Calculated mean nearest-neighbour distance and surface energy for films that contain strontium

Listed below are 18 films that contain strontium together with their mean nearest-neighbour distance and surface energy, each obtained from a PET-OMat-S calculation in UPET.

| crystal | crystal structure | film | mean nearest-neighbour distance (Å) | surface energy (J/m²) |
|---|---|---|---|---|
| SrB6(110) | Pm-3m | 14.7 Å | 1.89 | 2.648 |
| SrCo2P2(101) | I4/mmm | 3.5 Å | 2.33 | 1.121 |
| SrBi2O6(11-20) | P-31m | 11.1 Å | 2.15 | 0.923 |
| SrFe2As2(101) | I4/mmm | 7.4 Å | 2.51 | 0.880 |
| SrSi2(100) | I4_1/amd | 4.4 Å | 2.59 | 0.758 |
| SrSe(110) | rock salt | 6.6 Å | 3.10 | 0.744 |
| SrZnGaPt(11-20) | R3m | 8.7 Å | 2.68 | 0.731 |
| SrLaPd4As4(010) | C2/m | 4.3 Å | 2.58 | 0.723 |
| Sr2AgPtAs2(11-20) | P-6m2 | 4.3 Å | 2.69 | 0.660 |
| SrAuSi3(100) | I4mm | 8.8 Å | 2.62 | 0.647 |
| SrScSi4(100) | I-4m2 | 4.2 Å | 2.54 | 0.640 |
| SrNi2As2(101) | I4/mmm | 3.8 Å | 2.45 | 0.604 |
| SrLaBi(100) | I4/mmm | 9.8 Å | 3.38 | 0.496 |
| SrZn2Sb2(10-11) | P-3m1 | 13.8 Å | 2.82 | 0.449 |
| Sr3As4(010) | Fdd2 | 8.9 Å | 2.79 | 0.445 |
| Sr2As(100) | I4/mmm | 7.1 Å | 3.20 | 0.379 |
| SrLaI4(001) | C2/c | 12.4 Å | 3.29 | 0.218 |
| SrBr2(100) | Pnma | 5.8 Å | 3.08 | 0.084 |

The largest mean nearest-neighbour distance in the table belongs to SrLaBi(100) (3.38 Å). The smallest mean nearest-neighbour distance belongs to SrB6(110) (1.89 Å). On balance, a larger mean nearest-neighbour distance goes with a lower surface energy in this set.

An exception is SrSe(110) compared with SrNi2As2(101): although the mean nearest-neighbour distance of SrSe(110) is larger (3.10 Å against 2.45 Å), its surface energy is higher (0.744 J/m² against 0.604 J/m²). The comparison of SrZnGaPt(11-20) with SrScSi4(100) gives a further counter-example. The mean nearest-neighbour distance of SrZnGaPt(11-20) is larger (2.68 Å versus 2.54 Å), yet its surface energy is higher, at 0.731 J/m² as opposed to 0.640 J/m².